### Computed band gap and effective electron mass across crystals of space group C2/m that contain oxygen

Using Quantum ESPRESSO 7.5 and PBEsol, we calculated the band gap and effective electron mass of 8 crystals of space group C2/m that contain oxygen, and the table that follows lists them for each crystal.

```
crystal	band gap (eV)	electron mass (mₑ)
V2Zn2O7	1.9	1.3
La4Y2O9	3.8	1.2
Hf2Ti3O10	1.5	1.2
Sr2HfTiO6	2.7	0.7
BaSnP2O8	3.9	0.7
HfGa4O8	2.9	0.3
MgSb2O6	1.5	0.3
Ga2O3	2.2	0.2
```

Knowing the effective electron mass of a crystal here tells you little about its band gap, since the two show no clear connection.